### Minimum direct gap and effective electron mass of crystals of three elements

We calculated the minimum direct gap and effective electron mass of 10 crystals of three elements with LDA, using SIESTA 5.4.2. The results are collected in the table. The crystal structures had been relaxed with r2SCAN before these calculations. The mean atomic mass in the table was taken from the formula, not calculated.

| crystal | structure | mean atomic mass (u) | minimum direct gap (eV) | electron mass (mₑ) |
|---|---|---|---|---|
| Zr3Ge3N8 | P-6 | 43.12 | 1.384 | 0.34 |
| Y3In2N5 | Immm | 56.64 | 0.787 | 0.13 |
| BaTiO3 | cubic perovskite | 46.64 | 1.836 | 0.55 |
| ZrSiC2 | P6_3mc | 35.83 | 0.666 | 0.21 |
| ScGaO3 | P6_3/mmc | 32.54 | 2.961 | 0.38 |
| Y2Si2O7 | C2/m | 31.45 | 4.717 | 0.54 |
| Ga5As4P | R3m | 67.93 | 0.505 | 0.03 |
| TaVO5 | Pmm2 | 44.56 | 1.184 | 2.03 |
| Si6SnC7 | R3m | 26.52 | 2.349 | 0.40 |
| YIn4N5 | I4/m | 61.82 | 0.731 | 0.10 |

At the top of the range for effective electron mass was TaVO5 with 2.03 mₑ. At the bottom was Ga5As4P with 0.03 mₑ. In most cases, the crystals with the larger effective electron mass also showed the larger minimum direct gap. An exception to this was found in TaVO5 compared with ScGaO3: 2.03 mₑ against 0.38 mₑ for the effective electron mass, which is larger for TaVO5, but 1.184 eV against 2.961 eV for the minimum direct gap, which is smaller for TaVO5. BaTiO3 and Y2Si2O7 were close in effective electron mass, at 0.55 mₑ and 0.54 mₑ, yet far apart in minimum direct gap, at 1.836 eV and 4.717 eV. The 4 crystals that contain oxygen had a mean effective electron mass of 0.88 mₑ, the others one of 0.20 mₑ.